For this table we calculated the band gap on the k-point mesh and maximum atomic spin moment of 15 crystals of space group Imma, using r2SCAN as implemented in VASP. We started from structures that had been relaxed with PBE+U. A gap below 0.1 eV counts as zero. No calculation was needed for the mean atomic mass, because it is set by the formula of each crystal.

| crystal | gap on the k-point mesh (eV) | max. spin moment of an atom (μB) | mean atomic mass (u) |
|---|---|---|---|
| RbMgVF6 | 0.90 | 1.86 | 31 |
| CsCdNiF6 | 0.84 | 2.18 | 46 |
| YMn2BiO7 | 0.81 | 2.98 | 47 |
| Na2VCdF7 | 0.99 | 1.85 | 31 |
| RbMnZnF6 | 1.02 | 3.74 | 36 |
| VCrCoO4 | 0.00 | 2.89 | 32 |
| Li2CrNiO4 | 0.00 | 2.57 | 24 |
| CsMgMnF6 | 1.07 | 3.73 | 36 |
| CrTlCoO4 | 0.23 | 2.86 | 54 |
| MnFePtO4 | 0.00 | 4.43 | 53 |
| TiMnCdO4 | 0.23 | 4.46 | 40 |
| LaV2BiO7 | 0.00 | 1.04 | 51 |
| CsAlCoF6 | 1.68 | 2.78 | 37 |
| CsTiMnF6 | 0.12 | 4.62 | 39 |
| RbVCuF5 | 0.13 | 2.00 | 37 |

Knowing the maximum atomic spin moment of a crystal here tells you little about its mean atomic mass. The mean maximum atomic spin moment is 3.99 μB for the 6 crystals that contain manganese and 2.23 μB for all the others.